## Computed values of band gap, electron affinity and ionisation energy in films that contain magnesium

Each row of the table is one of 8 films that contain magnesium. The columns hold band gap, electron affinity and ionisation energy. These were obtained from calculations with TPSS in VASP 6.6.1. The structures used here come from a prior relaxation with PBE.

| crystal | crystal structure | film | band gap (eV) | electron affinity (eV) | ionisation energy (eV) |
|---|---|---|---|---|---|
| Mg2PCl(11-20) | P3m1 | 11.9 Å | 1.768 | 3.25 | 5.015 |
| MgSiO3(0001) | R-3 | 18.3 Å | 4.287 | 0.85 | 5.132 |
| MgSiN2(110) | I-42d | 6.5 Å | 2.422 | 2.78 | 5.204 |
| MgO(10-10) | wurtzite | 8.6 Å | 2.963 | 2.44 | 5.401 |
| Mg5TeSe3S(100) | Imm2 | 8.6 Å | 2.249 | 3.26 | 5.509 |
| MgZnO2(11-20) | P3m1 | 9.9 Å | 2.151 | 3.59 | 5.742 |
| MgTi2O5(001) | Cmcm | 10.1 Å | 2.316 | 3.80 | 6.120 |
| MgF2(001) | rutile | 10.8 Å | 6.344 | 1.55 | 7.897 |

The band gap and the electron affinity mostly move in opposite directions. Where the band gap is larger, the electron affinity is usually smaller. Compare MgTi2O5(001) with Mg2PCl(11-20). The band gap is 2.316 eV for MgTi2O5(001) and 1.768 eV for Mg2PCl(11-20), so it is larger for MgTi2O5(001). The electron affinity is 3.80 eV for MgTi2O5(001) and 3.25 eV for Mg2PCl(11-20), which is larger for MgTi2O5(001). The band gap is largest for MgF2(001) (6.344 eV) and smallest for Mg2PCl(11-20) (1.768 eV).